## Formation energy and transverse speed of sound of crystals of three elements

The following table gives the formation energy and transverse speed of sound for 19 crystals of three elements. The values are results of MACE-MPA-0 calculations run in MACE.

```
crystal                    formation energy (eV/atom)  transverse speed of sound (km/s)
InAg6Sn (P4/mmm)                              -0.0278                              1.33
HfCo2Cu (P3m1)                                 0.2671                              1.46
LiZnGa2 (P2/m)                                -0.1602                              1.52
Cu3Ag3Sn2 (Pmm2)                               0.0624                              1.56
Ga6Bi5Sb (Pmm2)                               -0.0198                              1.66
SiGe5Sn4 (Imm2)                                0.0707                              1.95
Co3CuTe4 (P2/m)                               -0.0501                              1.99
Cd6SeS5 (P-3m1)                               -0.5037                              2.23
Zn3CdO4 (R3m)                                 -1.4292                              2.37
MgSnS3 (Cm)                                   -0.6740                              2.44
TiTaMo2 (P4mm)                                -0.0854                              2.49
YTaGe2 (Pmc2_1)                               -0.4054                              2.65
HfSnO3 (R3m)                                  -2.7036                              2.65
Zn4Ga2O7 (P6_3/mmc)                           -1.7116                              2.86
Al5SbAs4 (R3m)                                -0.4014                              2.89
YSbO4 (I4_1/amd)                              -2.4004                              3.05
FeMoB2 (Pmc2_1)                               -0.3790                              4.12
LaAlO3 (cubic perovskite)                     -3.4590                              4.41
Ti2NbN3 (C2/m)                                -1.5173                              4.63
```

The highest formation energy in the table belongs to HfCo2Cu (0.2671 eV/atom), whereas the lowest formation energy is found for LaAlO3 (-3.4590 eV/atom). Crystals with a higher transverse speed of sound tend to have a lower formation energy, although the relation is not strict. A counterexample is provided by FeMoB2 and Zn3CdO4. The former has the higher transverse speed of sound, 4.12 km/s as opposed to 2.37 km/s, but the higher formation energy, -0.3790 eV/atom as opposed to -1.4292 eV/atom.